Calculated density of states near the Fermi level and maximum shift of a host atom for 11 point defects in crystals that contain nitrogen. Method: PBEsol. Code: VASP.

```
crystal,crystal structure,defect,DOS within 0.4 eV of the Fermi level (states/eV per atom),max. shift of a host atom (Å)
Hf3CN2,P-3m1,"N vacancy, cell of 23 atoms",0.3,0.04
Nb7MoN8,Pmm2,"Nb vacancy (site 5 of 5), cell of 31 atoms",0.3,0.07
Zr2CN,R-3m,"N vacancy, cell of 27 atoms",0.2,0.07
Zr2HfN3,Cmcm,"N vacancy (next to 3 Hf and 3 Zr), cell of 23 atoms",0.3,0.07
Ti3CN2,Immm,"Ti vacancy (site 1 of 2), cell of 29 atoms",0.3,0.08
HfTi3N4,R-3m,"Ti vacancy (site 1 of 2), cell of 31 atoms",0.3,0.10
Ti4CN3,Cmmm,"N vacancy (site 1 of 2), cell of 31 atoms",0.4,0.12
ZrHfTiN3,I4mm,"Ti vacancy, cell of 29 atoms",0.3,0.13
Al2Ga2PN3,P3m1,"Li interstitial, cell of 33 atoms",0.1,0.22
Ga2PN,R3m,"N-on-P antisite, cell of 28 atoms",0.1,0.28
WN,WC type,"B interstitial, cell of 37 atoms",0.4,0.78
```

The maximum shift of a host atom of the B interstitial in WN is the largest here, 0.78 Å. That of the N vacancy in Hf3CN2 is the smallest, 0.04 Å. Sorting by density of states near the Fermi level says little about maximum shift of a host atom here.